# Crystals of three elements and their density and volume per atom

The calculations cover 6 crystals of three elements. They were run with PET-MAD-S 1.6 in UPET 0.3.1. The table collects the resulting density and volume per atom. The mean atomic mass follows from the formula, not from the calculations.

```
crystal   structure  density (g/cm³)  mean atomic mass (u)  volume per atom (Å³)
TiVN2          Pmm2              5.8                 31.71                 9.104
Al7GaN8        Pmm2              3.6                 23.17                10.556
HfTiO4         P2_1              7.5                 48.39                10.644
Hf3Ta2N5       C2/m             14.2                 96.74                11.287
WMoO6        P42_12              5.7                 46.97                13.657
Ag2BrCl        Imma              6.0                 82.77                22.859
```

The largest volume per atom in the table is that of Ag2BrCl. The smallest is that of TiVN2. Crystals with a higher mean atomic mass mostly have a larger volume per atom as well. This is a tendency, not a strict rule. TiVN2 and Al7GaN8 do not fit the tendency. TiVN2 has a higher mean atomic mass (31.71 u, against 23.17 u for Al7GaN8). Its volume per atom is smaller all the same (9.104 Å³, against 10.556 Å³). Consider the 3 crystals that contain nitrogen. Their volume per atom averages 10.316 Å³. For all other crystals, the average is 15.720 Å³.